## Point defects in crystals that contain oxygen, with calculated change in volume per atom, distance to the site's neighbours and maximum gap near the Fermi level

The table listed the change in volume per atom, distance to the site's neighbours and maximum gap near the Fermi level of 17 point defects in crystals that contain oxygen, calculated with HSE06 in the unnamed code.

| crystal | crystal structure | defect | change in volume (%) | mean distance to neighbours (Å) | max. gap near the Fermi level (eV) |
|---|---|---|---|---|---|
| GaInO3 | P6_3/mmc | 7.14% Al | −0.4 | 1.8744 | 3.35 |
| TiO2 | I4_1/amd | 10% Pd | 0.4 | 1.9679 | 3.32 |
| SiO2 | I-42d | Zn-doped, cell of 24 atoms | 1.6 | 1.8938 | 5.17 |
| Bi2SeO2 | I4/mmm | As-doped, cell of 45 atoms | 0.6 | 1.9361 | 1.41 |
| In2Si2O7 | Fd-3m | Ge-doped, cell of 44 atoms | 1.3 | 1.8785 | 3.67 |
| YGaO3 | P6_3cm | Al-doped, cell of 30 atoms | −0.9 | 1.9006 | 4.86 |
| HfO2 | P4_2/nmc | 12.5% W | −1.7 | 2.0062 | 2.81 |
| Ta2O5 | Cmmm | 5% Se | 1.9 | 2.6618 | 2.61 |
| Ni2SiO4 | spinel | As-doped, cell of 56 atoms | 1.6 | 1.8362 | 1.96 |
| BaTiO3 | R3m | 7.14% Si | 1.0 | 2.0330 | 4.08 |
| GaAgO2 | Pna2_1 | Se-doped, cell of 32 atoms | 3.9 | 2.3747 | 1.17 |
| Ba2SnO4 | I4/mmm | Se-doped, cell of 35 atoms | 5.8 | 2.4984 | 3.65 |
| BaBiO3 | R-3 | Se-doped, cell of 30 atoms | 5.4 | 2.7284 | 1.07 |
| SnO2 | P4_2/mnm | Se-doped, cell of 24 atoms | 6.1 | 2.4477 | 1.54 |
| LaTaO4 | Cmc2_1 | 6.25% Se | 5.3 | 2.5509 | 3.53 |
| BaO | NiAs type | P-doped, cell of 48 atoms | 3.1 | 3.0305 | 1.44 |
| La2MgGeO6 | R-3 | Si-doped, cell of 40 atoms | −1.4 | 1.8053 | 5.98 |

Crystals with a larger distance to the site's neighbours tended to have a larger change in volume per atom as well. An exception was HfO2 with 12.5% W: its distance to the site's neighbours of 2.0062 Å was larger than the 1.8362 Å of As-doped Ni2SiO4, yet its change in volume per atom, −1.7 %, was smaller than that of As-doped Ni2SiO4, 1.6 %. The 4 crystals that contain barium had a mean change in volume per atom of 3.8 %, the others a mean of 1.4 %. The largest change in volume per atom was calculated for Se-doped SnO2, at 6.1 %, and the smallest change in volume per atom for HfO2 with 12.5% W, at −1.7 %.